## Computed density, Debye temperature, mean nearest-neighbour distance and elastic constant C44 of crystals that contain sulfur

Below are 11 crystals that contain sulfur. Their density, Debye temperature, mean nearest-neighbour distance and elastic constant C44 come from MACE-MPA-0 calculations carried out in MACE.

| crystal | structure | density (g/cm³) | elastic Debye temperature (K) | mean nearest-neighbour distance (Å) | C44 (GPa) |
|---|---|---|---|---|---|
| CaRhSO2 | P4/mmm | 4.374 | 375 | 2.244 | 17.9 |
| LiCdAgSiS4 | I-4 | 3.618 | 261 | 2.296 | 21.5 |
| EuHfSO2 | P4/mmm | 7.569 | 335 | 2.329 | 26.2 |
| KRu2S6 | Fd-3m | 3.596 | 134 | 2.444 | 3.8 |
| Zn3HgSe2S2 | P3m1 | 5.435 | 244 | 2.447 | 21.1 |
| AlGaIn2S6 | P-6m2 | 4.061 | 331 | 2.451 | 36.5 |
| MgHg3S4 | P3m1 | 6.001 | 176 | 2.552 | 12.1 |
| CdHg2S3 | P3m1 | 6.282 | 172 | 2.586 | 12.6 |
| Cd8TeSe3S4 | P3m1 | 4.989 | 180 | 2.628 | 11.8 |
| Cd3SeS2 | P-3m1 | 6.100 | 258 | 2.781 | 30.0 |
| SnPb2SeS2 | P3m1 | 6.807 | 187 | 2.984 | 26.1 |

Among these crystals, KRu2S6 has the lowest elastic constant C44, 3.8 GPa, while that of AlGaIn2S6 is highest, 36.5 GPa. Crystals with a higher elastic constant C44 mostly have a higher Debye temperature as well. For Cd3SeS2 and CaRhSO2, the elastic constant C44 is 30.0 GPa and 17.9 GPa, and the Debye temperature is 258 K and 375 K. Here the crystal with the higher elastic constant C44 has the lower Debye temperature, against the tendency. The elastic constant C44 hardly separates EuHfSO2 from SnPb2SeS2 (26.2 GPa and 26.1 GPa), while the Debye temperature does: 335 K for EuHfSO2, 187 K for SnPb2SeS2.

Whether every crystal listed here can actually be made is not settled by these calculations, and some are purely hypothetical.